**Computed outward shift of the neighbours, defect formation energy and maximum shift of a host atom for silicon vacancies**

The table below lists the outward shift of the neighbours, defect formation energy and maximum shift of a host atom of 7 silicon vacancies, all calculated with PBE in VASP.

| crystal | crystal structure | defect | mean outward shift of neighbours (Å) | defect formation energy (eV) | max. shift of a host atom (Å) |
|---|---|---|---|---|---|
| WMoSi4 | Cmmm | Si vacancy (next to 3 Mo, 5 Si and 2 W), cell of 35 atoms | −0.025 | 2.71 | 0.2 |
| Ru5Si3 | Pbam | Si vacancy (13-fold site), cell of 31 atoms | −0.028 | 3.52 | 0.4 |
| Si3GeO8 | Immm | Si vacancy (site 1 of 2), cell of 35 atoms | 0.131 | 13.32 | 0.1 |
| Si2Sn | Imm2 | Si vacancy (next to 1 Si and 3 Sn), cell of 29 atoms | −0.261 | 2.01 | 0.4 |
| Ti3IrSi4 | Pmc2_1 | Si vacancy (site 1 of 4), cell of 31 atoms | −0.012 | 1.17 | 0.2 |
| Si | Ia-3 | Si vacancy, cell of 31 atoms | −0.397 | 1.89 | 1.1 |
| Si4GePb | P3m1 | Si vacancy (site 2 of 4), cell of 23 atoms | −0.588 | −0.03 | 2.1 |

There is a general tendency for the maximum shift of a host atom to be smaller in crystals whose outward shift of the neighbours is larger. The maximum shift of a host atom ranges from 0.1 Å for the Si vacancy in Si3GeO8 up to 2.1 Å for the Si vacancy in Si4GePb.

The defects are neutral, and their energies refer to atoms exchanged with the pure elements.